## Volume per atom, effective electron mass, lattice parameter c and band gap of crystals of space group C2/m that contain chlorine

Below you'll find volume per atom, effective electron mass, lattice parameter c and band gap for 6 crystals of space group C2/m that contain chlorine. These are calculated values. I used VASP with LDA.

\begin{tabular}{lrrrr}
\hline
crystal & volume per atom (Å³) & electron mass (mₑ) & c (Å) & band gap (eV) \\
\hline
Cs5KCl6 & 30.4 & 0.483 & 8.763 & 5.075 \\
CsK2Cl3 & 27.1 & 0.398 & 8.401 & 4.836 \\
Li5AuCl6 & 16.8 & 0.899 & 6.297 & 2.998 \\
NaLi5Cl6 & 16.2 & 0.458 & 6.208 & 6.169 \\
Li5AgCl6 & 16.2 & 0.528 & 6.204 & 3.555 \\
Li5CuCl6 & 15.3 & 0.509 & 6.082 & 2.879 \\
\hline
\end{tabular}

For effective electron mass, Li5AuCl6 is at the top with 0.899 mₑ. CsK2Cl3 is at the bottom with 0.398 mₑ. If you sort by effective electron mass, the band gap mostly drops as you go. A larger effective electron mass tends to mean a smaller band gap. Compare Cs5KCl6 with CsK2Cl3. Cs5KCl6 has a larger effective electron mass (0.483 mₑ against 0.398 mₑ). Its band gap, though, is larger: 5.075 eV against 4.836 eV. Look at Li5CuCl6 0.509 mₑ, Li5AgCl6 0.528 mₑ, Li5AuCl6 0.899 mₑ. One element goes down its group, and the effective electron mass goes up every time.